This table gives calculated values of the surface energy and mean nearest-neighbour distance for 10 films that contain rhodium, obtained with PET-OMAD-S in UPET 0.3.1.

| crystal | crystal structure | film | surface energy (J/m²) | mean nearest-neighbour distance (Å) |
|---|---|---|---|---|
| RhRe(110) | P4/mmm | 5.7 Å | 3.5 | 2.61 |
| Pd2RhIr(010) | C2/m | 6.8 Å | 2.3 | 2.60 |
| Rh3Mo(0001) | P6_3/mmc | 4.4 Å | 2.2 | 2.50 |
| HfGaRh(10-10) | P-62m | 12.5 Å | 2.0 | 2.61 |
| TiAlCoRh(110) | P4mm | 6.4 Å | 1.9 | 2.47 |
| Rh2Sn(100) | Pnma | 11.0 Å | 1.7 | 2.60 |
| Al2PtRh(110) | P4/mmm | 6.6 Å | 1.3 | 2.55 |
| RhPb2(101) | I4/mcm | 6.6 Å | 0.7 | 2.74 |
| RhSe2(001) | Pa-3 | 9.1 Å | 0.5 | 2.43 |
| RhPbBi(010) | Ima2 | 10.1 Å | 0.5 | 2.74 |

The mean nearest-neighbour distance hardly differs between RhRe(110) and Rh2Sn(100), 2.61 Å against 2.60 Å, whereas the surface energy differs clearly, 3.5 J/m² against 1.7 J/m². Sorted by mean nearest-neighbour distance, the crystals show no systematic order in surface energy.